### Computed band gaps for crystals of three elements

For 11 crystals of three elements, the table gives the band gaps. The calculations used LDA+U as implemented in SIESTA. We took the structures from earlier relaxations with PBEsol. Unlike the other columns, the mean atomic mass comes from the formula, not from the calculations.

| crystal | band gap (eV) | mean atomic mass (u) |
|---|---|---|
| Hf3TiO8 (Amm2) | 3.11 | 59 |
| HfTiO4 (P2_1) | 2.97 | 48 |
| CdSiO3 (R32) | 1.69 | 38 |
| CuSiO3 (R32) | 0.00 | 28 |
| CrAuO2 (C2/m) | 1.04 | 70 |
| ZrTiO4 (I-4m2) | 2.46 | 34 |
| ZrTiO4 (Pmma) | 2.45 | 34 |
| BaMnO3 (R-3m) | 1.20 | 48 |
| HfGeO4 (Pmn2_1) | 1.87 | 53 |
| ZnSiO3 (R32) | 3.42 | 28 |
| TaNbO5 (I4mm) | 1.10 | 51 |

The band gap shows no clear trend with the mean atomic mass. The mean band gap is 2.75 eV over the 4 crystals that contain titanium and 1.47 eV over the remaining ones.